## Band gaps calculated for crystals of space group C2

In this example, 11 crystals of space group C2 are compared. Their band gaps were calculated with HSE06@PBE, using GPAW 26.7.0. For the relaxation of the crystal structures, which was done before these calculations, PBEsol had been used. The mean atomic mass is not calculated in the same way as the other columns. It is obtained from the formula alone.

```
crystal,mean atomic mass (u),band gap (eV)
ZrSi3O8,25.29,7.00
Ge3CO8,29.82,5.41
Si3TeO8,28.32,5.31
Si2GeSn3N8,42.64,2.35
MgHgAs2O7,44.25,3.27
YAlN2,35.98,3.13
Mg3ZnSi4O12,22.13,6.06
Sn3CO8,41.34,2.83
WSi3O8,33.01,2.66
Si3CO8,18.69,7.89
Li4YSbO6,27.87,5.40
```

The band gap ranges from 2.35 eV for Si2GeSn3N8 to 7.89 eV for Si3CO8. In general, the mean atomic mass tends to be lower where the band gap is larger. This is a tendency, not a strict rule. Not all crystals follow the trend, as MgHgAs2O7 and WSi3O8 show. The band gap is larger for MgHgAs2O7 (3.27 eV versus 2.66 eV), but the mean atomic mass of MgHgAs2O7, 44.25 u, is higher than that of WSi3O8, 33.01 u. The series Si3CO8 7.89 eV, Ge3CO8 5.41 eV, Sn3CO8 2.83 eV shows what happens when one element is moved down its group of the periodic table: the band gap decreases at every step.